The calculations used PET-OMAD-S as implemented in UPET. They were carried out for 14 crystals that contain nitrogen. The table gives the resulting elastic constant C33 and volume per atom.

| crystal | C33 (GPa) | volume per atom (Å³) |
|---|---|---|
| AlInSbN (R3m) | 144 | 21.344 |
| In4AsPN2 (P-42m) | 119 | 20.609 |
| GaIn2SbN2 (P3m1) | 90 | 18.574 |
| Al4Ga2As3N3 (P3m1) | 203 | 16.148 |
| Zr6CN3 (R3) | 362 | 14.271 |
| Y6ScGaN8 (R-3m) | 322 | 13.259 |
| HgSiN2 (R3m) | 372 | 12.235 |
| Hf5SiN8 (R-3m) | 291 | 12.194 |
| YSc6N7 (R-3m) | 412 | 11.577 |
| Hf3Si3N8 (R3) | 378 | 11.557 |
| Zr3Ta2Nb2N7 (R3m) | 373 | 11.012 |
| TaW4CN4 (P-6m2) | 649 | 10.250 |
| NbVCN (P3m1) | 688 | 9.842 |
| ZrV2N3 (P-3m1) | 411 | 9.537 |

Sorted by elastic constant C33, the table starts with GaIn2SbN2 at 90 GPa. It ends with NbVCN at 688 GPa. The volume per atom and the elastic constant C33 tend to move in opposite directions. This holds for most entries. AlInSbN and GaIn2SbN2 go against this tendency. AlInSbN has the larger volume per atom, 21.344 Å³ against 18.574 Å³. Yet its elastic constant C33 is higher, 144 GPa against 90 GPa. Zr6CN3 and Hf5SiN8 likewise contradict the tendency. Of the two, Zr6CN3 has the larger volume per atom (14.271 Å³ versus 12.194 Å³). The elastic constant C33 of Zr6CN3 (362 GPa) is still higher than that of Hf5SiN8 (291 GPa). The 3 crystals that contain indium have a mean elastic constant C33 of 118 GPa. The others have a mean of 406 GPa.